**Calculated elastic constant C12 and volume per atom across crystals that contain zinc**

We compute the elastic constant C12 and volume per atom of 13 crystals that contain zinc with SevenNet-0, using SevenNet, and collect the results in the table.

```
crystal                 C12 (GPa)  volume per atom (Å³)
MgZnAl4O8 (F-43m)             144                  9.75
MgZnCd2O4 (P4/mmm)            127                 12.06
Zn2GaPt (F-43m)               126                 15.27
MgZn2CuO4 (P-42m)             119                 12.30
ZnCu (CsCl type)              115                 12.98
MgZnIn4O8 (F-43m)             106                 13.27
Ba2Ca2Zn3HgO8 (P4/mmm)         95                 15.65
VMnZnAl9 (P-6m2)               89                 15.52
MnZn (CsCl type)               67                 13.63
MgZn6CdS8 (P-42m)              55                 21.30
ZnCd3Se4 (P-43m)               41                 28.29
MgZnCd2Se4 (R3m)               35                 27.56
Zn5PbTe6 (P3m1)                29                 31.87
```

Where the elastic constant C12 is higher, the volume per atom is usually smaller. Zn2GaPt and ZnCu run against this tendency: Zn2GaPt has the higher elastic constant C12 of the two (126 GPa against 115 GPa), yet its volume per atom, 15.27 Å³, is larger than that of ZnCu, 12.98 Å³. Splitting the table, we find a mean volume per atom of 12.61 Å³ for the 5 crystals that contain oxygen and of 20.80 Å³ for all others.